## Point defects in crystals that contain oxygen: gap between filled and empty levels and change in volume per atom

Calculations with r2SCAN in the unnamed plane-wave code supply the gap between filled and empty levels and change in volume per atom of the 7 point defects in crystals that contain oxygen shown below.

<table>
<tr><th>crystal</th><th>crystal structure</th><th>defect</th><th>gap between filled and empty levels (eV)</th><th>change in volume (%)</th></tr>
<tr><td>AuPO4</td><td>C2/c</td><td>4.17% Se</td><td>1.42</td><td>6.58</td></tr>
<tr><td>Mg2ZnCdO4</td><td>Pmm2</td><td>Bi-doped, cell of 32 atoms</td><td>0.00</td><td>5.71</td></tr>
<tr><td>K2Al2Sb2O7</td><td>P-3m1</td><td>Si-doped, cell of 26 atoms</td><td>2.05</td><td>-1.49</td></tr>
<tr><td>PbO2</td><td>Pa-3</td><td>6.25% Ge</td><td>0.00</td><td>-2.48</td></tr>
<tr><td>CaGe2O5</td><td>P-1</td><td>10% Se</td><td>2.44</td><td>9.12</td></tr>
<tr><td>SrSnO3</td><td>Imma</td><td>Cl-doped, cell of 40 atoms</td><td>0.00</td><td>4.73</td></tr>
<tr><td>LaAlO3</td><td>R-3c</td><td>25% P</td><td>2.85</td><td>10.18</td></tr>
</table>

A tendency is apparent: the change in volume per atom is mostly larger in those crystals where the gap between filled and empty levels is larger. The tendency does not hold for Si-doped K2Al2Sb2O7 and Bi-doped Mg2ZnCdO4. With a gap between filled and empty levels of 2.05 eV, Si-doped K2Al2Sb2O7 lies above Bi-doped Mg2ZnCdO4 at 0.00 eV, yet the change in volume per atom of Si-doped K2Al2Sb2O7 is smaller, with -1.49 % against 5.71 %.